# Outward shift of the neighbours, defect formation energy and maximum shift of a host atom for a set of selenium vacancies

For each of 7 selenium vacancies, outward shift of the neighbours, defect formation energy and maximum shift of a host atom are given. These were obtained with optB88-vdW, run in CP2K.

\begin{tabular}{lrrrrr}
\hline
crystal & crystal structure & defect & mean outward shift of neighbours (Å) & defect formation energy (eV) & max. shift of a host atom (Å) \\
\hline
BaSe3 & P-42\_1m & Se vacancy (6-fold site), cell of 31 atoms & -0.726 & 0.938 & 0.798 \\
PtSn3Se8 & P2/m & Se vacancy (site 3 of 4), cell of 23 atoms & 0.038 & 1.069 & 0.603 \\
PdSeS & P2\_1/c & Se vacancy, cell of 23 atoms & -0.235 & 1.419 & 0.636 \\
Pb3Se2S & Immm & Se vacancy, cell of 29 atoms & -0.092 & 2.316 & 0.124 \\
WMoSe4 & P-6m2 & Se vacancy (next to 3 W), −1.6\% biaxial strain in the (0001) plane, cell of 23 atoms & -0.091 & 2.458 & 0.111 \\
TaMoSe2S2 & P-6m2 & Se vacancy, cell of 23 atoms & -0.055 & 2.926 & 0.060 \\
Zr2HfTaSe8 & P2/m & Se vacancy (next to 2 Hf and 1 Zr), cell of 23 atoms & 0.021 & 3.811 & 0.058 \\
\hline
\end{tabular}

At 0.798 Å, the maximum shift of a host atom of the Se vacancy in BaSe3 is the largest in the table. The smallest is that of the Se vacancy in Zr2HfTaSe8, at 0.058 Å. A larger maximum shift of a host atom mostly goes with a lower defect formation energy here. The trend is not followed by the Se vacancy in PdSeS and the Se vacancy in PtSn3Se8. The maximum shift of a host atom of the Se vacancy in PdSeS is larger (0.636 Å, against 0.603 Å for the Se vacancy in PtSn3Se8), while the defect formation energy of the Se vacancy in PdSeS, at 1.419 eV, is higher than the 1.069 eV of the Se vacancy in PtSn3Se8.